Table: minimum direct gaps, crystals that contain boron

Calculated minimum direct gaps for 13 crystals that contain boron (TPSS, VASP). Before these runs the structures were relaxed with a different method, rev-vdW-DF2. The mean atomic mass needs no calculation beyond the formula.

```
crystal   structure  mean atomic mass (u)  minimum direct gap (eV)
B6PN5           R32                 13.82                    2.058
B6AsN5          R32                 17.48                    1.741
AlBN2         P-6m2                 16.45                    2.438
AlB5N6         Amm2                 13.76                    3.234
ScB2N3         Cmcm                 18.10                    2.100
Al3B3PN5       P3m1                 17.87                    0.415
BN             Fmm2                 12.41                    4.645
BN              R3m                 12.41                    4.822
BN         P6_3/mmc                 12.41                    3.667
AlB4PN4          Cm                 15.72                    1.351
B6SbN5          R32                 21.39                    0.925
InB2N3         Cmcm                 29.74                    0.458
AlB2N3         Cmcm                 15.10                    2.610
```

BN (R3m) has the largest minimum direct gap, at 4.822 eV. Al3B3PN5 has the smallest, at 0.415 eV. Most crystals with a larger minimum direct gap have a lower mean atomic mass, but the trend is not strict.

ScB2N3 goes against this: its minimum direct gap is larger than that of AlB4PN4 (2.100 eV against 1.351 eV), yet its mean atomic mass of 18.10 u is higher than the 15.72 u of AlB4PN4. Taking only the 3 crystals that contain phosphorus gives a mean minimum direct gap of 1.275 eV. All other entries give 2.664 eV. Moving one element down its group gives B6PN5 2.058 eV, B6AsN5 1.741 eV, B6SbN5 0.925 eV, a drop in the minimum direct gap at every step.